What follows is a table of mean nearest-neighbour distance and ionisation energy for 14 films with (001) faces, computed with Quantum ESPRESSO 7.5 at the PBE level.

| crystal | crystal structure | film | mean nearest-neighbour distance (Å) | ionisation energy (eV) |
|---|---|---|---|---|
| ZrTiO4(001) | P2/c | 5.2 Å | 1.90 | 6.24 |
| LiAlO2(001) | P4_12_12 | 4.7 Å | 1.74 | 6.06 |
| BaMgAg2O4(001) | – | 9 Å, Mg at the surface | 2.08 | 5.09 |
| SnTe(001) | rock salt | 19.2 Å | 3.02 | 4.13 |
| RbF(001) | rock salt | 11.5 Å | 2.82 | 5.68 |
| ScN(001) | rock salt | 6.8 Å | 2.20 | 3.51 |
| SrMgS2(001) | – | 12 Å, Mg at the surface | 2.68 | 6.02 |
| SnO2(001) | rutile | 8.1 Å | 2.03 | 6.46 |
| AgCl(001) | rock salt | 5.6 Å | 2.74 | 5.83 |
| SiO2(001) | P4_12_12 | 5.3 Å | 1.58 | 7.93 |
| ZnAs(001) | Pbca | 3.8 Å | 2.39 | 4.66 |
| SnF2(001) | P4_12_12 | 10.6 Å | 2.12 | 5.62 |
| ZnSn2O5(001) | Cmcm | 5.2 Å | 1.98 | 6.12 |
| GeO2(001) | P4_12_12 | 9.1 Å | 1.74 | 8.09 |

The ionisation energy ranges from 3.51 eV for ScN(001) up to 8.09 eV for GeO2(001). The ionisation energies and mean nearest-neighbour distances in the table broadly move in opposite directions, so that a crystal with a higher ionisation energy usually has a smaller mean nearest-neighbour distance. An example that runs the other way is RbF(001), whose ionisation energy of 5.68 eV is higher than the 3.51 eV of ScN(001), while its mean nearest-neighbour distance, 2.82 Å, is larger than the 2.20 Å found for ScN(001). The crystals SrMgS2(001) and BaMgAg2O4(001) likewise depart from the tendency. Although SrMgS2(001) has the higher ionisation energy of the two, 6.02 eV against 5.09 eV for BaMgAg2O4(001), it shows the larger mean nearest-neighbour distance, 2.68 Å against 2.08 Å. With ionisation energies of 6.06 eV and 6.02 eV, LiAlO2(001) and SrMgS2(001) are almost alike in this respect, yet their mean nearest-neighbour distances differ clearly, at 1.74 Å and 2.68 Å. The mean ionisation energy is 6.57 eV among the 7 crystals that contain oxygen and 5.06 eV among the rest.